Minimum optical phonon frequency and minimum direct gap computed for crystals that contain titanium

For 7 crystals that contain titanium, the table reports minimum optical phonon frequency and minimum direct gap as obtained from calculations with PBE. These calculations were carried out in Quantum ESPRESSO.

```
crystal,min. optical phonon at Γ (cm⁻¹),minimum direct gap (eV)
TiGeO3 (P4mm),-95.57,2.695
PbTiO3 (R3m),62.04,2.552
Ba2HfTiO6 (Fm-3m),115.64,2.429
TiCoAs (half-Heusler),246.61,2.004
TiSi2O6 (C222),-45.61,4.186
NaTiTlF6 (F-43m),58.94,3.827
TiO2 (Fd-3m),36.03,3.303
```

The data show a tendency for the minimum optical phonon frequency and the minimum direct gap to move in opposite directions. A crystal with a higher minimum optical phonon frequency mostly has a smaller minimum direct gap. One exception concerns NaTiTlF6 and TiGeO3. Of the two, NaTiTlF6 has the higher minimum optical phonon frequency, at 58.94 cm⁻¹ compared with −95.57 cm⁻¹. Its minimum direct gap of 3.827 eV is nevertheless larger than the 2.695 eV found for TiGeO3. Across the table, the minimum optical phonon frequency is highest for TiCoAs and lowest for TiGeO3. The two values are 246.61 cm⁻¹ and −95.57 cm⁻¹. A structure with an imaginary phonon frequency is not stable in its present form. In the table, such frequencies appear as negative values.